### Crystals of space group Imm2 that contain ruthenium: volume per atom and shear modulus

Consider 10 crystals of space group Imm2 that contain ruthenium. For each of them, volume per atom and shear modulus were calculated with PET-OMat-S, using UPET, and the results are collected in the table.

| crystal | volume per atom (Å³) | shear modulus (GPa) |
|---|---|---|
| RhRu3 | 13.825 | 158.2 |
| CoRhRu | 12.832 | 140.2 |
| CoNiRu | 11.614 | 119.7 |
| CoCuRu | 12.134 | 83.7 |
| CoIrRuSi6 | 14.281 | 60.8 |
| CoPdRuSi6 | 14.496 | 56.1 |
| CoNi3RuSi10 | 13.549 | 45.3 |
| NiIrRuSi6 | 14.764 | 39.4 |
| CoNiRuGe6 | 16.045 | 30.6 |
| NiPdRuSi6 | 14.812 | 22.7 |

If the rows are compared pairwise, the one with the larger volume per atom usually has the lower shear modulus. Compare RhRu3 with CoCuRu. With 13.825 Å³ against 12.134 Å³, RhRu3 has the larger volume per atom, and still its shear modulus is higher: 158.2 GPa against 83.7 GPa. The volume per atom ranges from 11.614 Å³ for CoNiRu up to 16.045 Å³ for CoNiRuGe6.